Crystals of space group C2/m: minimum direct gaps

The table lists minimum direct gaps for 15 crystals of space group C2/m, calculated with optB86b-vdW in VASP. Before these calculations, each structure was relaxed with PBE+D3(BJ). The mean atomic mass is not a calculated result. It follows from the formula.

```
crystal    minimum direct gap (eV)  mean atomic mass (u)
ZrHfS4                         0.7                    66
Hf2TiS6                        0.4                    66
ZrSeS                          0.5                    67
BiSbTeSe2                      0.2                   123
WMoS4                          1.6                    68
ZnCd2Cl6                       3.6                    56
MoSeS                          1.3                    69
AlCuI4                         0.7                   100
HfPt2Se6                       0.6                   116
YCl3                           4.6                    49
WSeS                           1.4                    98
ZrHfSe2S2                      0.2                    82
ZnCdCl4                        3.8                    53
Zr2HfS6                        0.9                    61
MgCdCl4                        4.0                    46
```

For the 4 crystals that contain chlorine, the mean minimum direct gap comes to 4.0 eV. The remaining crystals give 0.8 eV. By and large, the crystals with the larger minimum direct gap are those with the lower mean atomic mass. WSeS and Hf2TiS6 break the pattern. The minimum direct gap of WSeS is larger (1.4 eV against 0.4 eV), but its mean atomic mass is higher (98 u against 66 u).